**Change in volume per atom and substitution energy of carbon-doped crystals that contain nitrogen**

For 13 carbon-doped crystals that contain nitrogen we calculated the change in volume per atom and substitution energy with MACE-MPA-0, using MACE, and the results are collected in the following table.

| crystal | crystal structure | defect | change in volume (%) | substitution energy (eV) |
|---|---|---|---|---|
| Ti3InN4 | Pm-3m | C-doped, cell of 32 atoms | −0.023 | 1.3 |
| ZrNbN2 | P-6m2 | C-doped, cell of 36 atoms | 0.308 | 1.5 |
| In2AsN | R3m | C-doped, −2% biaxial strain in the (0001) plane, cell of 28 atoms | 0.317 | 1.3 |
| Zr5HfN6 | P2/m | C-doped, cell of 24 atoms | 0.345 | 1.2 |
| Ti3Zn3N | Fd-3m | C-doped, cell of 28 atoms | 0.474 | 2.0 |
| Hf3AlN | Cmcm | C-doped, cell of 30 atoms | 0.503 | 1.8 |
| YScAl4N6 | Cm | C-doped, cell of 36 atoms | 0.694 | 3.4 |
| BaSiN2 | Cmce | C-doped, cell of 32 atoms | 0.767 | 2.8 |
| Si3N4 | P6_3/m | C-doped, cell of 42 atoms | 0.778 | 2.9 |
| Al3P2N | C222 | C-doped, cell of 24 atoms | 1.025 | 2.4 |
| Sc4AlN5 | I4/m | C-doped, cell of 30 atoms | 1.108 | 3.5 |
| BN | wurtzite | C-doped, cell of 36 atoms | 2.160 | 2.9 |
| Li5NCl2 | R-3m | C-doped, cell of 32 atoms | 2.221 | 4.0 |

On the whole, the substitution energy goes up with the change in volume per atom: where the change in volume per atom is larger, the substitution energy tends to be higher too. The tendency does not hold everywhere. Compare C-doped Al3P2N and C-doped YScAl4N6: the change in volume per atom is 1.025 % for C-doped Al3P2N and 0.694 % for C-doped YScAl4N6, while the substitution energy is 2.4 eV for C-doped Al3P2N and 3.4 eV for C-doped YScAl4N6, so the substitution energy of C-doped Al3P2N is lower. We treat the defects as neutral and take their energies relative to the pure elements, with which the atoms are exchanged.